Here we collect the formation energy, maximum atomic spin moment and lattice parameter a of 16 crystals of space group Cmce that contain fluorine. The values come from calculations with PBE+U, run in VASP. The formula alone gives the mean atomic mass. No calculation is needed for it.

| crystal | formation energy (eV/atom) | max. spin moment of an atom (μB) | mean atomic mass (u) | a (Å) |
|---|---|---|---|---|
| KMnF5 | -2.721 | 2.95 | 27 | 11.41 |
| Ca2MnF6 | -3.646 | 4.65 | 28 | 14.95 |
| Co2PdF6 | -1.978 | 2.78 | 38 | 15.47 |
| Sr2MnF6 | -3.728 | 4.65 | 38 | 16.00 |
| Ca2NiF6 | -3.565 | 1.84 | 28 | 16.10 |
| Ca2CoF6 | -3.592 | 2.80 | 28 | 16.16 |
| Ba2FeF6 | -3.657 | 3.77 | 49 | 16.32 |
| Ca2FeF6 | -3.670 | 3.79 | 28 | 16.34 |
| NiPd2F6 | -1.654 | 1.83 | 43 | 16.44 |
| Sr2NiF6 | -3.553 | 1.84 | 39 | 16.82 |
| Sr2CoF6 | -3.581 | 2.79 | 39 | 16.85 |
| NiSn2F6 | -2.398 | 1.84 | 46 | 16.93 |
| Sr2FeF6 | -3.664 | 3.78 | 38 | 16.96 |
| Eu2FeF6 | -3.596 | 6.74 | 53 | 17.04 |
| NiPb2F6 | -2.514 | 1.84 | 65 | 17.13 |
| Ba2MnF6 | -3.758 | 4.66 | 49 | 17.90 |

The maximum atomic spin moment ranges from 1.83 μB for NiPd2F6 to 6.74 μB for Eu2FeF6. In most cases, a larger maximum atomic spin moment comes with a lower formation energy. An exception is Eu2FeF6. Its maximum atomic spin moment of 6.74 μB is larger than the 3.79 μB of Ca2FeF6. Its formation energy of -3.596 eV/atom is higher than the -3.670 eV/atom of Ca2FeF6. Along Ca2FeF6 3.79 μB, Sr2FeF6 3.78 μB, Ba2FeF6 3.77 μB, only one element is replaced, each time by the next one down its group. Each step lowers the maximum atomic spin moment. Ca2NiF6 and NiPd2F6 match closely in maximum atomic spin moment (1.84 μB, 1.83 μB). Yet the formation energy of Ca2NiF6 is -3.565 eV/atom, while that of NiPd2F6 is -1.654 eV/atom. The mean maximum atomic spin moment is 1.84 μB for the 5 crystals that contain nickel. It is 3.94 μB for the remaining ones.